Calculated shear modulus, transverse speed of sound and longitudinal speed of sound for crystals of two elements

The following table gives shear modulus, transverse speed of sound and longitudinal speed of sound for 10 crystals of two elements, as calculated by UPET at the PET-OMat-S level.

```json
[
  {"crystal": "ZrNi", "structure": "CsCl type", "shear modulus (GPa)": 18.3, "transverse speed of sound (km/s)": 1.6, "longitudinal speed of sound (km/s)": 4.6},
  {"crystal": "Si3As4", "structure": "P-43m", "shear modulus (GPa)": 40.1, "transverse speed of sound (km/s)": 3.1, "longitudinal speed of sound (km/s)": 5.1},
  {"crystal": "CoCu", "structure": "Fd-3m", "shear modulus (GPa)": 70.7, "transverse speed of sound (km/s)": 2.8, "longitudinal speed of sound (km/s)": 5.4},
  {"crystal": "CdTe", "structure": "R3m", "shear modulus (GPa)": 13.0, "transverse speed of sound (km/s)": 1.5, "longitudinal speed of sound (km/s)": 3.0},
  {"crystal": "NbRu2", "structure": "cubic Laves", "shear modulus (GPa)": 83.7, "transverse speed of sound (km/s)": 2.8, "longitudinal speed of sound (km/s)": 5.9},
  {"crystal": "Ru6W", "structure": "I4/mmm", "shear modulus (GPa)": 142.8, "transverse speed of sound (km/s)": 3.3, "longitudinal speed of sound (km/s)": 6.0},
  {"crystal": "Hf5Se4", "structure": "I4/m", "shear modulus (GPa)": 47.0, "transverse speed of sound (km/s)": 2.1, "longitudinal speed of sound (km/s)": 3.8},
  {"crystal": "BaO", "structure": "rock salt", "shear modulus (GPa)": 37.3, "transverse speed of sound (km/s)": 2.5, "longitudinal speed of sound (km/s)": 4.5},
  {"crystal": "HfRu", "structure": "CsCl type", "shear modulus (GPa)": 98.6, "transverse speed of sound (km/s)": 2.7, "longitudinal speed of sound (km/s)": 4.9},
  {"crystal": "LaH2", "structure": "fluorite", "shear modulus (GPa)": 31.4, "transverse speed of sound (km/s)": 2.5, "longitudinal speed of sound (km/s)": 4.5}
]
```

- The highest longitudinal speed of sound in the table is that of Ru6W (6.0 km/s), the lowest that of CdTe (3.0 km/s).
- Crystals with a higher longitudinal speed of sound tend to have a higher transverse speed of sound.
- One exception: longitudinal speed of sound is 4.6 km/s for ZrNi and 4.5 km/s for BaO, while transverse speed of sound is 1.6 km/s for ZrNi and 2.5 km/s for BaO, so the transverse speed of sound of ZrNi is lower despite its higher longitudinal speed of sound.
- Mean longitudinal speed of sound: 5.6 km/s for the 3 crystals that contain ruthenium, 4.4 km/s for the rest.